The density, minimum optical phonon frequency and maximum zone-centre phonon frequency without LO shift of 8 crystals of space group Pm were obtained from PBE calculations run in the unnamed code, and the results are tabulated here.

| crystal | density (g/cm³) | min. optical phonon at Γ (cm⁻¹) | max. phonon at Γ, no LO shift (cm⁻¹) |
|---|---|---|---|
| ScAlGa2N4 | 4.56 | 141.2 | 678.3 |
| Si2GeSn | 4.13 | 41.8 | 438.0 |
| Zr2TiNiSi4 | 5.33 | 92.8 | 418.2 |
| AlInAsP | 4.14 | 55.9 | 394.5 |
| Mg2ZnCdTe4 | 4.55 | 33.0 | 251.0 |
| In6SbAs5 | 5.34 | 33.9 | 205.3 |
| InCuAgSn | 7.98 | 39.9 | 177.1 |
| CdHg5Te6 | 7.09 | 18.4 | 135.7 |

Crystals with a higher maximum zone-centre phonon frequency without LO shift mostly had a lower density. ScAlGa2N4 and AlInAsP went against this. With a maximum zone-centre phonon frequency without LO shift of 678.3 cm⁻¹, ScAlGa2N4 exceeded AlInAsP, at 394.5 cm⁻¹, yet the density of ScAlGa2N4 was 4.56 g/cm³ and thus higher than the 4.14 g/cm³ of AlInAsP. The calculated density was highest for InCuAgSn (7.98 g/cm³) and lowest for Si2GeSn (4.13 g/cm³). Calculations of this kind did not show whether all of these crystals can be made, and some of them exist only on paper.